Crystals that contain ruthenium and their calculated density and volume per atom

For 10 crystals that contain ruthenium, we calculated the density and volume per atom with MACE-MPA-0, using MACE 0.3.16, and collect the results in the following table. The mean atomic mass is given for reference. It depends only on the formula and was not computed.

| crystal | structure | mean atomic mass (u) | density (g/cm³) | volume per atom (Å³) |
|---|---|---|---|---|
| TiRu2Sn | Heusler | 92.18 | 10.0 | 15.266 |
| ZnNi3Ru2 | P4/mmm | 73.93 | 10.0 | 12.284 |
| In2Ru | Fddd | 110.24 | 9.8 | 18.646 |
| RuGePb2O6 | I4/m | 68.41 | 9.2 | 12.387 |
| RuSi | P2_13 | 64.58 | 8.1 | 13.160 |
| EuAl3Ru2 | P6/mmm | 72.51 | 6.8 | 17.808 |
| RbRu2Ge2 | Fddd | 86.57 | 6.4 | 22.517 |
| Al2Ni2CuRu | P-4m2 | 55.99 | 6.0 | 15.419 |
| CeRu4P12 | Im-3 | 53.89 | 5.8 | 15.490 |
| TiRuO4 | P-42_1m | 35.49 | 5.4 | 10.820 |

Looking down the table, one sees that the density mostly follows the mean atomic mass: crystals with a higher mean atomic mass usually have a higher density. The trend does not hold for RbRu2Ge2 and RuGePb2O6. Although RbRu2Ge2 has the higher mean atomic mass of the two (86.57 u against 68.41 u), its density is lower than that of RuGePb2O6 (6.4 g/cm³ against 9.2 g/cm³). The lower density of RbRu2Ge2 comes from the room its atoms take up: the volume per atom is 22.517 Å³, while that of RuGePb2O6 is 12.387 Å³. As density is mean atomic mass over volume per atom, this outweighs the heavier atoms of RbRu2Ge2. The mean atomic mass hardly distinguishes ZnNi3Ru2 (73.93 u) from EuAl3Ru2 (72.51 u), but the density does: 10.0 g/cm³ against 6.8 g/cm³.